Using the unnamed code with r2SCAN, we calculated the band gaps of 8 crystals of space group I4/mmm that contain chlorine. The table summarizes the values. The mean atomic mass is taken from the formula of each crystal and was not calculated.

<table>
<tr><th>crystal</th><th>band gap (eV)</th><th>mean atomic mass (u)</th></tr>
<tr><td>Ca3Cu2Cl2O4</td><td>0.00</td><td>35</td></tr>
<tr><td>In2NiCl4</td><td>0.60</td><td>61</td></tr>
<tr><td>CsAuCl3</td><td>0.79</td><td>87</td></tr>
<tr><td>Ba3In2Cl2O5</td><td>2.18</td><td>66</td></tr>
<tr><td>ZnPb2Cl6</td><td>2.59</td><td>77</td></tr>
<tr><td>CdPb2Cl6</td><td>2.74</td><td>82</td></tr>
<tr><td>SrPb2Cl6</td><td>2.81</td><td>79</td></tr>
<tr><td>Cs3KI2Cl2</td><td>4.65</td><td>95</td></tr>
</table>

In most cases, a higher mean atomic mass goes together with a larger band gap. Comparing CsAuCl3 with ZnPb2Cl6 shows an exception. The mean atomic mass of CsAuCl3 is higher (87 u against 77 u), while its band gap is smaller (0.79 eV against 2.59 eV).

The calculations do not establish that every crystal here can be made, and a few exist only on paper.